Calculated density and volume per atom, crystals of space group P4_2/mnm

Runs in CP2K with PBEsol gave the density and volume per atom of the 10 crystals of space group P4_2/mnm listed in the table.

| crystal | density (g/cm³) | volume per atom (Å³) |
|---|---|---|
| In3Au | 8.636 | 26.027 |
| LuNi4P2 | 9.113 | 12.279 |
| NbO2 | 5.859 | 11.801 |
| Nb2ZnSe6 | 5.748 | 23.271 |
| LuPd4P2 | 10.138 | 15.504 |
| In3Ir | 10.007 | 22.264 |
| HfO2 | 9.515 | 12.245 |
| MgF2 | 3.049 | 11.310 |
| In3Co | 8.251 | 20.295 |
| In3Rh | 8.444 | 21.994 |

At the top of the range for density stood LuPd4P2 with 10.138 g/cm³, and at the bottom stood MgF2 with 3.049 g/cm³. No clear relation between the density and the volume per atom was seen in this table. The density follows from the mean atomic mass and the volume per atom: divide the first, in u, by the second, in Å³, and multiply by 1.6605 to obtain g/cm³. Down the group, step by step, the density went up without exception: In3Co 8.251 g/cm³, In3Rh 8.444 g/cm³, In3Ir 10.007 g/cm³.